## The density of states near the Fermi level and degree of spin polarisation near the Fermi level of crystals that contain silicon, calculated

The table gives density of states near the Fermi level and degree of spin polarisation near the Fermi level for 11 crystals that contain silicon, calculated with r2SCAN in GPAW 26.7.0. Before these calculations, each structure was relaxed using PBE. Mean atomic mass is taken from the formula rather than calculated.

| crystal | structure | mean atomic mass (u) | DOS within 0.2 eV of the Fermi level (states/eV per atom) | degree of spin polarisation (%) |
|---|---|---|---|---|
| CoMoSi | half-Heusler | 61 | 1.02 | 86.7 |
| CoSi2 | P6/mmm | 38 | 0.89 | 61.9 |
| Fe2SiGe | P2_1 | 53 | 0.78 | 51.1 |
| CaMnSi | P4/nmm | 41 | 0.63 | 45.8 |
| YCo4Si | P-6m2 | 59 | 0.72 | 41.9 |
| LaMn2Si2 | I4/mmm | 61 | 0.61 | 41.6 |
| ScCo4Si | P-6m2 | 51 | 0.66 | 33.3 |
| TiSi2 | fluorite | 35 | 0.70 | 29.4 |
| YRu3SiSn | P-6m2 | 90 | 0.70 | 27.9 |
| Ti3Co3Si2Ge | P-62m | 50 | 0.60 | 7.7 |
| Hf2CoNi3Si4 | C222 | 70 | 0.41 | 0.8 |

Of the crystals listed, CoMoSi has the highest degree of spin polarisation near the Fermi level (86.7 %). The lowest belongs to Hf2CoNi3Si4 (0.8 %). Crystals with a higher degree of spin polarisation near the Fermi level mostly have a higher density of states near the Fermi level as well. LaMn2Si2 and YRu3SiSn are an exception. The degree of spin polarisation near the Fermi level of LaMn2Si2, 41.6 %, exceeds that of YRu3SiSn, 27.9 %, yet the density of states near the Fermi level of LaMn2Si2 is lower: 0.61 states/eV per atom against 0.70 states/eV per atom.